The minimum direct gaps in the following table were computed in VASP 6.6.1 with optB88-vdW, for 9 crystals that contain oxygen. I should mention that the geometries were relaxed with HSE06 before these calculations were done. The mean atomic mass in the table is not a result of the calculations. It follows directly from the formula.

| crystal | minimum direct gap (eV) | mean atomic mass (u) |
|---|---|---|
| SiO2 (I-42d) | 5.6 | 20.0 |
| HfO2 (Pca2_1) | 4.6 | 70.2 |
| La2ScAlO6 (C2/m) | 4.2 | 44.6 |
| Lu2ScAlO6 (C2/m) | 4.0 | 51.8 |
| Y3Si5N9O (Pbcm) | 3.1 | 30.5 |
| Ta2O5 (Cmmm) | 2.9 | 63.1 |
| Sr2TiO4 (I4/mmm) | 2.2 | 41.0 |
| Al3Si5N9O (Pbcm) | 1.8 | 20.2 |
| BaCu2O2 (I4_1/amd) | 1.5 | 59.3 |

The minimum direct gap does not follow the mean atomic mass in any obvious pattern here.